Listed below are 9 crystals that contain oxygen with their minimum direct gap and formation energy, as obtained from rVV10 calculations in the unnamed code. The mean atomic mass is not a calculated result. It follows from the chemical formula.

| crystal | structure | minimum direct gap (eV) | mean atomic mass (u) | formation energy (eV/atom) |
|---|---|---|---|---|
| HfTi2Ge3O9 | P4mm | 2.649 | 42 | −2.4034 |
| Sr2TiSnO6 | P4/mmm | 2.298 | 44 | −2.8582 |
| PdPtSe4O10 | P-1 | 0.672 | 49 | −0.7134 |
| CrMoO6 | Pm | 1.522 | 30 | −1.8785 |
| Ba3HfTi2O9 | Cmm2 | 2.414 | 55 | −3.4201 |
| Sn4TeSeSO | Pm | 0.791 | 91 | −0.5971 |
| MgO | zinc blende | 3.430 | 20 | −2.8147 |
| SnO | P4/nmm | 2.034 | 67 | −1.4408 |
| Sr2ZrHfO6 | Amm2 | 3.857 | 54 | −3.4989 |

Sr2ZrHfO6 has the lowest formation energy in the table, at −3.4989 eV/atom. The highest formation energy, −0.5971 eV/atom, is found for Sn4TeSeSO. Crystals with a larger minimum direct gap tend to have a lower formation energy.

The tendency does not hold in every case. Compare HfTi2Ge3O9 and Sr2TiSnO6: the former has the larger minimum direct gap (2.649 eV against 2.298 eV), but its formation energy is higher (−2.4034 eV/atom against −2.8582 eV/atom). Averaged over the 3 crystals that contain hafnium, the formation energy is −3.1075 eV/atom. Over the others it is −1.7171 eV/atom.